Crystals of space group P-43m: calculated band gap and formation energy

The table gives the band gap and formation energy calculated for 10 crystals of space group P-43m. The calculations were performed with VASP at the HSE06 level.

```
crystal      band gap (eV)  formation energy (eV/atom)
Ti4PdPt3Ge4          1.383                       −0.97
HgPb3Se4             0.259                       −0.34
KLi7O4               5.652                       −1.57
Ga3BN4               3.913                       −0.56
Ga3InP4              2.060                       −0.44
Nb4Co4Si3Ge          1.643                       −0.54
Ga3InSb4             0.445                       −0.23
K5Li3O4              3.479                       −1.00
Ga3InAs4             0.921                       −0.43
Ga4SbP3              1.102                       −0.38
```

The highest formation energy in the table is found for Ga3InSb4 (−0.23 eV/atom), and the lowest for KLi7O4 (−1.57 eV/atom). A tendency for the band gap to be smaller in crystals whose formation energy is higher can be seen in the table. A deviation is observed for Ga3InP4 compared with Ti4PdPt3Ge4. Its formation energy is higher (−0.44 eV/atom against −0.97 eV/atom), but its band gap (2.060 eV) is larger than that of Ti4PdPt3Ge4 (1.383 eV). Averaged over the 5 crystals that contain gallium, the formation energy is −0.41 eV/atom. For the rest of the table, the average is −0.88 eV/atom. Down the group, the formation energy increases monotonically: Ga3InP4 −0.44 eV/atom, Ga3InAs4 −0.43 eV/atom, Ga3InSb4 −0.23 eV/atom.